## Surface energy and work function of films with (010) faces

The table lists the surface energy and work function of 6 films with (010) faces, all calculated with r2SCAN in the unnamed plane-wave code.

```
crystal,crystal structure,film,surface energy (J/m²),work function (eV)
CoNiSi2(010),Pmc2_1,23.0 Å,3.255,4.165
Ta3WMo2(010),Amm2,6.4 Å,3.568,3.913
AuPdSn8(010),C222,5.8 Å,0.320,4.255
CoMo2S4(010),C2/m,8.0 Å,1.034,4.983
Pd5PtSi3(010),Amm2,11.1 Å,1.546,4.661
NbMo(010),Cmmm,4.6 Å,2.597,4.482
```

Crystals with a higher surface energy tend to have a smaller work function. Compare Pd5PtSi3(010) with AuPdSn8(010): the surface energy of Pd5PtSi3(010), 1.546 J/m², exceeds that of AuPdSn8(010), 0.320 J/m², yet the work function of Pd5PtSi3(010), 4.661 eV, is larger than the 4.255 eV of AuPdSn8(010). The work function ranges from 3.913 eV for Ta3WMo2(010) to 4.983 eV for CoMo2S4(010).